This table gives the formation energy and mean nearest-neighbour distance of 12 crystals of three elements. The figures were calculated, using SevenNet-0 within SevenNet. We include the mean atomic mass for comparison, but it is derived from the formula rather than from the calculations.

| crystal | structure | formation energy (eV/atom) | mean atomic mass (u) | mean nearest-neighbour distance (Å) |
|---|---|---|---|---|
| BaMg2Pb2 | P4/nmm | -0.37 | 120.07 | 3.103 |
| CsTaTe3 | P6_3/mmc | -0.65 | 139.33 | 3.066 |
| CuAuSn8 | C222 | -0.04 | 121.02 | 2.833 |
| Ca3In2As4 | Pnnm | -0.85 | 72.17 | 2.794 |
| NbW2Si6 | Fmmm | -0.42 | 69.90 | 2.624 |
| Mg4Se3S | Pm | -1.29 | 45.77 | 2.537 |
| TiWN2 | P-3m1 | -1.00 | 64.93 | 2.158 |
| NaNbO3 | R3m | -2.43 | 32.78 | 2.038 |
| Zn2CdO3 | Cm | -1.29 | 48.53 | 2.035 |
| NbInO4 | P2_1/c | -2.08 | 45.29 | 2.032 |
| Ag2CS3 | Cmc2_1 | 0.12 | 53.99 | 1.966 |
| GeCO4 | P2 | -1.26 | 24.77 | 1.488 |

As a general trend, a crystal with a higher mean atomic mass tends to have a larger mean nearest-neighbour distance too. The trend does not hold for Ag2CS3 and NaNbO3. Although the mean atomic mass of Ag2CS3 is higher (53.99 u against 32.78 u), its mean nearest-neighbour distance of 1.966 Å is smaller than the 2.038 Å of NaNbO3. Of the crystals listed, BaMg2Pb2 has the largest mean nearest-neighbour distance (3.103 Å) and GeCO4 the smallest (1.488 Å).